For 8 crystals of space group P6_3/mmc, the densities of states at the Fermi level were calculated with r2SCAN in VASP and are given in the table. The structures were not relaxed with the method used here but with PBEsol. The mean atomic mass follows from the chemical formula alone.

| crystal | mean atomic mass (u) | DOS at the Fermi level (states/eV per atom) |
|---|---|---|
| Zr2P2S | 55 | 0.04 |
| WN | 99 | 0.29 |
| MoN | 55 | 0.34 |
| Zr2AlN | 56 | 0.36 |
| AlW2N | 102 | 0.41 |
| Ti2AlN | 34 | 0.46 |
| TiN | 31 | 0.51 |
| TiAs | 61 | 0.67 |

No clear trend links the mean atomic mass to the density of states at the Fermi level here. Zr2P2S and Zr2AlN have nearly the same mean atomic mass (55 u and 56 u) but clearly different densities of states at the Fermi level (0.04 states/eV per atom and 0.36 states/eV per atom). Averaged over the 3 crystals that contain titanium, the density of states at the Fermi level is 0.55 states/eV per atom. The remaining crystals average 0.29 states/eV per atom.